Defect formation energy and maximum shift of a host atom for a set of point defects in crystals that contain scandium

Listed: defect formation energy and maximum shift of a host atom of 9 point defects in crystals that contain scandium, computed with PET-OMat-S in UPET.

```
crystal     crystal structure                                                                     defect  defect formation energy (eV)  max. shift of a host atom (Å)
Sc2GaN3                  P3m1                                 Sc vacancy (site 2 of 4), cell of 35 atoms                           9.6                           0.69
ScInO3                    R32                                          In interstitial, cell of 41 atoms                           5.6                           0.56
Sc4Se3S3                    –                           S vacancy (3-fold site), sheet, cell of 19 atoms                           3.5                           0.21
Sc4AlN5                  R-3m                          Al-on-Sc antisite (site 1 of 2), cell of 40 atoms                           2.0                           0.10
Sc6AlInN8                P2/m                                           H interstitial, cell of 33 atoms                           1.0                           0.36
Sc2InNi2               P4/mbm                                               Ni vacancy, cell of 29 atoms                           0.9                           0.05
ScN                    I4/mmm  H interstitial, +1.6% biaxial strain in the (001) plane, cell of 33 atoms                           0.8                           0.13
ScP                 rock salt                                           H interstitial, cell of 33 atoms                           0.7                           0.10
ScAl3Ga2N6                 Cm                          Sc-on-Ga antisite (site 1 of 2), cell of 36 atoms                          −2.1                           0.12
```

Of all entries, the Sc vacancy in Sc2GaN3 has the highest defect formation energy (9.6 eV) and the Sc-on-Ga antisite in ScAl3Ga2N6 the lowest (−2.1 eV). A larger maximum shift of a host atom mostly goes with a higher defect formation energy here. The trend is not followed by the Sc-on-Ga antisite in ScAl3Ga2N6 and the Ni vacancy in Sc2InNi2. The maximum shift of a host atom of the Sc-on-Ga antisite in ScAl3Ga2N6 is larger (0.12 Å, against 0.05 Å for the Ni vacancy in Sc2InNi2), while the defect formation energy of the Sc-on-Ga antisite in ScAl3Ga2N6, at −2.1 eV, is lower than the 0.9 eV of the Ni vacancy in Sc2InNi2.

Defect energies are for neutral defects, with atoms exchanged with the pure elements.